Using Quantum ESPRESSO 7.5 with PBEsol, I obtained the electron affinity, surface energy relative to the bulk and H2 and band gap of 14 films that contain silicon, listed in the table below.

| crystal | crystal structure | film | electron affinity (eV) | surface energy against bulk and H2 (J/m²) | band gap (eV) |
|---|---|---|---|---|---|
| Si3Ge2C(100) | I-4m2 | 7.3 Å, H-capped | 3.71 | −0.24 | 0.36 |
| SiC(10-10) | wurtzite | 5.3 Å, H-capped | 1.78 | −0.02 | 3.28 |
| Si3Ge(010) | Cc | 6.7 Å, H-capped | 3.71 | 0.15 | 0.54 |
| Si2GeSn(11-20) | R3m | 6.1 Å, H-capped | 3.39 | 0.15 | 1.34 |
| Si5Ge(100) | I-4m2 | 3.9 Å, H-capped | 3.02 | 0.17 | 2.02 |
| Si3Ge2Sn(11-20) | P3m1 | 4.0 Å, H-capped | 3.02 | 0.21 | 1.97 |
| Si4GeSn(010) | Imm2 | 4.0 Å, H-capped | 3.27 | 0.22 | 1.47 |
| Si3Sn(100) | P2/m | 11.4 Å, H-capped | 4.01 | 0.25 | 0.43 |
| SiGe(110) | zinc blende | 7.8 Å, H-capped | 3.40 | 0.25 | 1.14 |
| Si3GeSn2(100) | I-4m2 | 4.1 Å, H-capped | 3.50 | 0.26 | 1.36 |
| SiSn(110) | zinc blende | 12.7 Å, H-capped | 3.56 | 0.30 | 0.89 |
| SiSn3(11-20) | P3m1 | 6.6 Å, H-capped | 3.36 | 0.32 | 1.63 |
| SiGeSn2(11-20) | R3m | 4.3 Å, H-capped | 3.23 | 0.33 | 1.68 |
| Si7Sn(010) | Cmm2 | 14.3 Å, H-capped | 4.01 | 0.38 | 0.30 |

The surface energy relative to the bulk and H2 ranges from −0.24 J/m² for Si3Ge2C(100) to 0.38 J/m² for Si7Sn(010). Within this set, the surface energy relative to the bulk and H2 and the electron affinity vary without any evident connection. Of the crystals in the table, 9 contain tin. Their mean surface energy relative to the bulk and H2 is 0.27 J/m², while that of the others is 0.06 J/m².